## Single layers: in-plane Young's modulus and mean nearest-neighbour distance

This table contains in-plane Young's modulus and mean nearest-neighbour distance of 13 single layers. The values come from PET-OMAD-S calculations run in UPET.

```
crystal    in-plane Young's modulus (N/m)  mean nearest-neighbour distance (Å)
Zn2PCl                               46.0                               2.3208
MoSe2                               103.0                               2.5143
PbF2                                 24.7                               2.4750
Si7C                                 76.0                               2.0117
In2SeS                               48.2                               2.5831
Bi2TeSe2                             38.5                               2.9588
ZrHfSnSe6                            50.3                               2.6711
Ga2SeS                               70.7                               2.3961
AlB3N4                              181.2                               1.4958
TaSeS                                76.3                               2.4994
Sc2GeS4                             117.8                               2.4841
Al2SeS                               72.5                               2.3833
MoTe2                                87.7                               2.7127
```

In-plane Young's modulus and mean nearest-neighbour distance show no consistent connection in these data. The in-plane Young's modulus ranges from 24.7 N/m for PbF2 to 181.2 N/m for AlB3N4.